**Results for point defects in crystals that contain tellurium: maximum gap near the Fermi level and distance to the site's neighbours**

The calculations used LDA as implemented in CP2K. They were carried out for 13 point defects in crystals that contain tellurium. The table gives the resulting maximum gap near the Fermi level and distance to the site's neighbours.

\begin{tabular}{lrrrr}
\hline
crystal & crystal structure & defect & max. gap near the Fermi level (eV) & mean distance to neighbours (Å) \\
\hline
Cd2HgTe3 & P3m1 & P-doped, cell of 24 atoms & 0.203 & 2.48 \\
MoTeSe & P-6m2 & 12.5\% As & 0.276 & 2.53 \\
Cd3Te2Se & P3m1 & As-doped, cell of 36 atoms & 0.225 & 2.57 \\
Zn3CdTe4 & Pm & 8.33\% Al & 0.979 & 2.65 \\
ZnCdTeSe & Pmm2 & 12.5\% Bi & 0.369 & 2.70 \\
MoTeS & Cm & Sc-doped, cell of 27 atoms & 0.613 & 2.74 \\
GeTe & R3m & Se-doped, cell of 32 atoms & 0.378 & 2.90 \\
GeSb2Te2Se2 & R3m & S-doped, cell of 28 atoms & 0.337 & 2.92 \\
Ge2TeSe & Cm & 11.1\% Bi, −1\% biaxial strain in the (010) plane & 0.326 & 2.92 \\
GeSb2Te2S2 & R3m & Pb-doped, cell of 28 atoms & 0.261 & 2.97 \\
CdTe & wurtzite & Sn-doped, cell of 36 atoms & 0.368 & 3.01 \\
Ge2Sb2Te5 & P-3m1 & 20\% Br & 0.456 & 3.04 \\
BiSbTe2Se & R3m & Br-doped, cell of 30 atoms & 0.208 & 3.07 \\
\hline
\end{tabular}

In this table, the distance to the site's neighbours does not follow the maximum gap near the Fermi level in any clear way.